### Films that contain arsenic: ionisation energy, minimum direct gap and surface energy

The following table gives the ionisation energy, minimum direct gap and surface energy of 12 films that contain arsenic, as calculated with r2SCAN in GPAW.

```
crystal	crystal structure	film	ionisation energy (eV)	minimum direct gap (eV)	surface energy (J/m²)
ZnSnAsP(010)	Cc	12.2 Å	5.22	1.1	0.7
Al2InSb2As(010)	Cm	4.4 Å	5.39	1.7	0.5
Ga2InSbAs2(11-20)	P3m1	8.5 Å	5.01	1.2	0.4
BaRu2As2(101)	I4/mmm	3.9 Å	4.30	0.2	1.3
Al3BiSbAs(11-20)	P3m1	8.6 Å	5.00	1.3	0.5
AlGa2As3(010)	Imm2	6.0 Å	5.53	1.0	0.8
Tl3AsSe2S(010)	Cm	14.4 Å	4.79	1.3	0.2
Sr3As4(010)	Fdd2	13.3 Å	3.48	0.9	0.6
AlGa4As5(11-20)	R3m	6.0 Å	5.36	0.8	0.8
In3AsP2(11-20)	P3m1	8.4 Å	5.35	1.4	0.6
CaBe2As2(11-20)	P-3m1	5.8 Å	4.35	1.4	0.8
AlAs(110)	zinc blende	6.0 Å	5.60	0.8	0.9
```

For these crystals, the surface energy was not a useful guide to the ionisation energy, as the two showed no clear relation.